Table of minimum direct gap and volume per atom for crystals of space group P4/mmm that contain oxygen

Listed here are 9 crystals of space group P4/mmm that contain oxygen with their minimum direct gap and volume per atom. The values were calculated with PBEsol, using GPAW 26.7.0. Mean atomic masses are derived from the formulae, not from the calculations.

| crystal | minimum direct gap (eV) | mean atomic mass (u) | volume per atom (Å³) |
|---|---|---|---|
| Sc2BiBrO4 | 2.3 | 55.3 | 18.00 |
| BaHfSO2 | 2.3 | 76.0 | 17.87 |
| LuBi2ClO4 | 1.5 | 86.5 | 16.02 |
| Ba2CeSnO6 | 2.3 | 62.9 | 15.63 |
| La2YScO6 | 1.8 | 50.8 | 14.28 |
| SrZr2SnO6 | 2.9 | 48.5 | 14.01 |
| KHf2BiO6 | 2.7 | 70.1 | 13.75 |
| SrZrAl2O6 | 2.3 | 32.9 | 10.04 |
| LiGaO2 | 0.7 | 27.2 | 8.54 |

The minimum direct gap and the mean atomic mass show no clear relation in this table. The minimum direct gap is largest for SrZr2SnO6 and smallest for LiGaO2, the two values being 2.9 eV and 0.7 eV.